**Computed data for point defects in crystals that contain tungsten: density of states near the Fermi level, distance to the site's neighbours and change in volume per atom**

The table lists the calculated density of states near the Fermi level, distance to the site's neighbours and change in volume per atom of 9 point defects in crystals that contain tungsten, obtained with PBEsol in VASP.

```
crystal,crystal structure,defect,DOS within 0.4 eV of the Fermi level (states/eV per atom),mean distance to neighbours (Å),change in volume (%)
ReWO6,P4/mmm,16.7% Cl,0.407,2.3485,21.249
W7Mo,P-4m2,7.14% Zr,0.512,2.9615,1.599
W3Mo,Cmmm,8.33% Zr,0.479,2.7843,1.576
TaWN2,Pmm2,6.25% O,0.389,2.2787,0.713
Nb2W2Mo,Cm,10% Zr,0.568,2.8090,0.674
WMo3,Immm,6.67% Ta,0.553,2.7394,0.608
W3MoSi8,Cmmm,"Ta-doped, cell of 36 atoms",0.187,2.6249,0.601
WMo,CsCl type,12.5% Nb,0.527,2.7353,0.559
NbW2Mo,P2/m,"25% Hf, +1% biaxial strain in the (001) plane",0.486,2.7878,0.407
```

Where the density of states near the Fermi level is higher, the distance to the site's neighbours is mostly larger as well. Compared with W7Mo with 7.14% Zr, WMo3 with 6.67% Ta has the higher density of states near the Fermi level (0.553 states/eV per atom against 0.512 states/eV per atom), yet its distance to the site's neighbours is smaller, at 2.7394 Å against 2.9615 Å.

Likewise, WMo with 12.5% Nb has a higher density of states near the Fermi level than W3Mo with 8.33% Zr (0.527 states/eV per atom vs. 0.479 states/eV per atom) but a smaller distance to the site's neighbours (2.7353 Å vs. 2.7843 Å). Nb2W2Mo with 10% Zr has the highest density of states near the Fermi level in the table (0.568 states/eV per atom), and Ta-doped W3MoSi8 has the lowest density of states near the Fermi level (0.187 states/eV per atom).